Data for crystals of space group P-4m2 that contain arsenic: calculated lattice parameter a and density

This table collects calculated lattice parameter a and density for 11 crystals of space group P-4m2 that contain arsenic. The method throughout is LDA, and the program is Quantum ESPRESSO. Unlike the other columns, the mean atomic mass was not calculated but simply taken from the formula.

| crystal | a (Å) | mean atomic mass (u) | density (g/cm³) |
|---|---|---|---|
| Ga2AsN | 3.5604 | 57.09 | 5.95 |
| In2SbAs | 4.4191 | 106.58 | 5.83 |
| GaInAs2 | 4.1074 | 83.60 | 5.63 |
| Ga2SbAs | 4.1266 | 84.03 | 5.62 |
| In2AsP | 4.1886 | 83.88 | 5.36 |
| CsGaCuAs2 | 3.8722 | 83.20 | 5.31 |
| Ga2AsP | 3.8864 | 61.34 | 4.91 |
| B2AsP | 3.2666 | 31.88 | 4.29 |
| Al2SbAs | 4.1505 | 62.66 | 4.11 |
| Al2AsN | 3.4749 | 35.72 | 3.89 |
| Al2AsP | 3.9130 | 39.96 | 3.13 |

Of the crystals listed, In2SbAs has the largest lattice parameter a, at 4.4191 Å, and B2AsP has the smallest lattice parameter a, at 3.2666 Å. As a rule, crystals with a higher mean atomic mass also have a larger lattice parameter a, though the tendency is not strict. One exception is GaInAs2. Its mean atomic mass is higher than that of Al2SbAs (83.60 u against 62.66 u), yet its lattice parameter a is smaller (4.1074 Å against 4.1505 Å). Consider B2AsP 3.2666 Å, Al2AsP 3.9130 Å, Ga2AsP 3.8864 Å, In2AsP 4.1886 Å. One element moves down its group while the rest stay the same, yet the lattice parameter a goes up at some steps and down at others.